## Crystals that contain gold, calculated mean nearest-neighbour distance and density of states near the Fermi level

Listed are 8 crystals that contain gold with their mean nearest-neighbour distance and density of states near the Fermi level, all computed at the LDA level in VASP 6.6.1.

| crystal | mean nearest-neighbour distance (Å) | DOS within 0.2 eV of the Fermi level (states/eV per atom) |
|---|---|---|
| Ca2Au2Pb (P4/mbm) | 2.90 | 0.396 |
| Au2PdSn2Sb (P-4m2) | 2.78 | 0.399 |
| NbZnAu6 (P4/mmm) | 2.76 | 0.470 |
| Hf2Al3Au (R-3m) | 2.74 | 0.687 |
| Tl3CoAu (P3m1) | 2.74 | 0.414 |
| Cu3Ag2AuSn2 (Pm) | 2.72 | 0.268 |
| Ga3CoAu (P3m1) | 2.44 | 0.257 |
| ZnAu2SnO4 (P-3m1) | 2.04 | 0.637 |

No clear link between mean nearest-neighbour distance and density of states near the Fermi level appears here. NbZnAu6 and Hf2Al3Au are close in mean nearest-neighbour distance, at 2.76 Å and 2.74 Å, yet far apart in density of states near the Fermi level, at 0.470 states/eV per atom and 0.687 states/eV per atom. The mean nearest-neighbour distance ranges from 2.04 Å for ZnAu2SnO4 to 2.90 Å for Ca2Au2Pb. Some of these crystals exist only on paper, and calculations of this kind do not show whether all of them can be made.